### Calculated density of states near the Fermi level and work function of films with (100) faces

With r2SCAN in the unnamed plane-wave code, the density of states near the Fermi level and work function were calculated for 16 films with (100) faces, and the table collects the results. The crystal structures had been relaxed beforehand with PBEsol.

| crystal | crystal structure | film | DOS within 0.2 eV of the Fermi level (states/eV per atom) | work function (eV) |
|---|---|---|---|---|
| VWO4(100) | Cmmm | 13.2 Å | 0.303 | 4.7 |
| ZrTi4N5(100) | C2/m | 13.1 Å | 0.339 | 3.8 |
| ThCu2Ge2(100) | I4/mmm | 4.1 Å | 0.519 | 4.2 |
| Nb5V2(100) | C2/m | 13.9 Å | 1.235 | 3.8 |
| CoPtSi2(100) | Pmn2_1 | 5.1 Å | 0.458 | 4.9 |
| WMo3C4(100) | Imm2 | 4.3 Å | 0.612 | 4.3 |
| AlGaNi4Re2(100) | C2/m | 7.1 Å | 1.228 | 4.7 |
| TaW(100) | – | 8 Å, Ta at the surface | 0.975 | 4.0 |
| FeNi(100) | C2/m | 8.1 Å | 0.872 | 4.9 |
| PdPtSn8(100) | C222 | 6.4 Å | 0.300 | 4.2 |
| GaPd2Sb(100) | Pmn2_1 | 7.4 Å | 0.419 | 4.6 |
| Mn3Co3H2F10(100) | – | 10 Å, H at the surface | 0.252 | 4.3 |
| FeNi3(100) | I4/mmm | 7.0 Å | 0.855 | 4.7 |
| VIr3(100) | I4/mmm | 5.7 Å | 1.240 | 5.1 |
| ThCo2Si2(100) | I4/mmm | 4.0 Å | 0.416 | 4.1 |
| NiIr2Si6(100) | I4/mmm | 5.9 Å | 0.343 | 4.9 |

At the extremes of density of states near the Fermi level stand VIr3(100) with 1.240 states/eV per atom and Mn3Co3H2F10(100) with 0.252 states/eV per atom. In this table, the work function and the density of states near the Fermi level show no clear connection. For the 3 crystals that contain vanadium, the density of states near the Fermi level averages 0.926 states/eV per atom. The remaining crystals average 0.584 states/eV per atom.